Using the unnamed code with PBE+D3(BJ), density and volume per atom were calculated for 13 crystals that contain molybdenum. The table gives the results. Mean atomic mass follows from the chemical formula alone and is given for comparison.

```
crystal,density (g/cm³),volume per atom (Å³),mean atomic mass (u)
CdMoTeO6 (P-42_1m),5.63,14.167,47.99
NbMo3S8 (P-6m2),5.01,17.614,53.10
VMo3Se2S6 (Pm),5.42,17.595,57.42
TaWMo2S8 (Imm2),6.38,17.637,67.76
MoSeS (R3m),6.25,18.323,68.99
W2MoSnS8 (Pmm2),6.23,18.630,69.90
MoSe3 (P4/ncc),5.09,27.142,83.22
WMoSe2S2 (Cm),7.45,18.631,83.64
WMo3Se6S2 (Cm),7.28,19.200,84.14
WMo3Se12 (P4),5.39,27.343,88.71
W3MoSe12 (P4),5.97,27.733,99.70
MoTeSe (P-3m1),7.64,21.904,100.84
WMo3Te6Se2 (Pm),8.28,23.310,116.27
```

In general, mean atomic mass and volume per atom go up together here, with a few departures. Compare WMo3Se6S2 with MoSe3. The mean atomic mass of WMo3Se6S2 is 84.14 u, that of MoSe3 83.22 u, and yet the volume per atom of WMo3Se6S2 (19.200 Å³) is smaller than that of MoSe3 (27.142 Å³). Likewise for MoTeSe against WMo3Se12: the mean atomic mass of MoTeSe is higher, 100.84 u against 88.71 u, yet its volume per atom is smaller, 21.904 Å³ against 27.343 Å³. Splitting the table, the 7 crystals that contain sulfur give a mean volume per atom of 18.233 Å³, and the remaining ones 23.600 Å³. Between CdMoTeO6 (14.167 Å³) and W3MoSe12 (27.733 Å³) lies the whole spread of volume per atom in this table. The mean atomic mass hardly separates MoSe3 (83.22 u) from WMoSe2S2 (83.64 u), yet the volume per atom does: 27.142 Å³ against 18.631 Å³.